Films that contain indium: band gap, ionisation energy and electron affinity

This section reports the band gap, ionisation energy and electron affinity of 11 films that contain indium. The values were computed at the r2SCAN level using the unnamed plane-wave code. The structures were not relaxed at the level used here. They were relaxed beforehand with PBEsol.

```
crystal            crystal structure    film  band gap (eV)  ionisation energy (eV)  electron affinity (eV)
Al3InAs4(010)                     Cm   8.2 Å          1.929                   5.646                   3.717
GaIn3N4(11-20)                   R3m   3.4 Å          1.521                   5.661                   4.140
Ga3In2As5(100)                 I-4m2   8.2 Å          1.173                   5.089                   3.917
AlInSbP(11-20)                   R3m   8.4 Å          1.139                   5.145                   4.006
AlGa3In2N6(10-10)               P31m   4.9 Å          1.085                   5.300                   4.215
Sc2GaInN4(010)                P2_1/m   7.9 Å          0.964                   4.103                   3.139
In5Bi2P3(100)                  I-4m2   4.4 Å          0.911                   4.483                   3.573
Ga2In2BiP3(010)                   Cm  10.2 Å          0.906                   4.860                   3.955
Sc3InN4(11-20)                  R-3m   8.0 Å          0.718                   3.803                   3.084
In4As2PN(11-20)                  R3m  10.2 Å          0.595                   5.181                   4.586
AlGa4InAs2P4(010)                 Cm   5.9 Å          0.377                   5.466                   5.088
```

Where the ionisation energy is higher, the electron affinity is mostly larger too. The tendency does not hold for Al3InAs4(010) and AlInSbP(11-20): Al3InAs4(010) has the higher ionisation energy, 5.646 eV against 5.145 eV, but a smaller electron affinity, 3.717 eV against 4.006 eV. Averaged over the 4 crystals that contain arsenic, the electron affinity is 4.327 eV. The remaining crystals average 3.730 eV. The electron affinity ranges from 3.084 eV for Sc3InN4(11-20) to 5.088 eV for AlGa4InAs2P4(010).